**Table of band gaps for crystals that contain tellurium**

Listed below are 13 crystals that contain tellurium with their band gaps, as calculated with HSE06@PBE in GPAW. The crystal structures had been relaxed beforehand with PBEsol. The mean atomic mass came from the formula alone and needed no calculation.

| crystal | structure | band gap (eV) | mean atomic mass (u) |
|---|---|---|---|
| NaInTe2 | I4/mcm | 1.205 | 98.25 |
| RbAuTe | Pmma | 1.244 | 136.68 |
| Sr2Li2TeC | Pmn2_1 | 1.179 | 54.79 |
| Na2Li2TeO | R-3m | 1.333 | 33.91 |
| Mg3Zn3Te2Se4 | Cm | 2.442 | 70.01 |
| LiGaTeS | R3m | 2.235 | 59.08 |
| CdPb5Te6 | C2/m | 0.545 | 159.50 |
| MgZnTe2O8 | P2 | 3.012 | 39.41 |
| SnPb3Te2Se2 | C2/m | 0.498 | 144.18 |
| Pb7TeSe6 | C2/m | 0.606 | 146.56 |
| Ga4Te3Se3 | C2 | 1.172 | 89.86 |
| Ge4Sn2Te3Se3 | Cm | 0.457 | 95.64 |
| Mg6TeSeS4 | P3 | 3.617 | 40.05 |

Of the crystals listed, Mg6TeSeS4 had the largest band gap, 3.617 eV, and Ge4Sn2Te3Se3 had the smallest band gap, 0.457 eV. The table showed a tendency for crystals of higher mean atomic mass to have a smaller band gap. Compared with Ga4Te3Se3, RbAuTe had a higher mean atomic mass, 136.68 u against 89.86 u, but a larger band gap, 1.244 eV against 1.172 eV, contrary to the tendency. The tendency did not hold for Pb7TeSe6 and Ge4Sn2Te3Se3 either. Of the two, Pb7TeSe6 had the higher mean atomic mass (146.56 u, against 95.64 u for Ge4Sn2Te3Se3), and yet the band gap of Pb7TeSe6, 0.606 eV, was larger than the 0.457 eV of Ge4Sn2Te3Se3. For the 3 crystals that contain magnesium, the mean band gap came to 3.024 eV. The remaining crystals averaged 1.047 eV.